**Calculated effective hole mass and formation energy of crystals of space group Pm**

Below are 16 crystals of space group Pm with their effective hole mass and formation energy. The values come from PBEsol calculations in VASP.

| crystal | hole mass (mₑ) | formation energy (eV/atom) |
|---|---|---|
| Al5InSb5As | 0.146 | -0.136 |
| Al6Sb3As2P | 0.223 | -0.249 |
| Al3Ga2In3As6P2 | 0.144 | -0.317 |
| Zn5HgTe6 | 0.150 | -0.346 |
| AlGa7As5P3 | 0.143 | -0.357 |
| Zn2CdHgS4 | 0.254 | -0.572 |
| Al2GaInSe5S | 0.718 | -0.643 |
| Zn6Cd2TeSeS6 | 0.303 | -0.653 |
| Mg7ZnCd2Te10 | 0.347 | -0.682 |
| ScZnAlSnN4 | 0.438 | -0.793 |
| Ga3AlN4 | 0.575 | -0.846 |
| Mg7CdTe2Se2S4 | 0.507 | -1.097 |
| ScAl2BN4 | 2.381 | -1.287 |
| CsGeI2F | 0.226 | -1.462 |
| NaLiLa2Sn4O12 | 2.569 | -2.247 |
| La2LuYO6 | 1.808 | -3.571 |

There is a general tendency for the formation energy to decrease as the effective hole mass increases. The tendency does not hold for Al2GaInSe5S and CsGeI2F. Although Al2GaInSe5S has the larger effective hole mass of the two (0.718 mₑ, 0.226 mₑ), its formation energy of -0.643 eV/atom is higher than the -1.462 eV/atom of CsGeI2F. Averaged over the 4 crystals that contain arsenic, the formation energy is -0.265 eV/atom, against -1.183 eV/atom for the rest. The extremes of formation energy are Al5InSb5As with -0.136 eV/atom and La2LuYO6 with -3.571 eV/atom.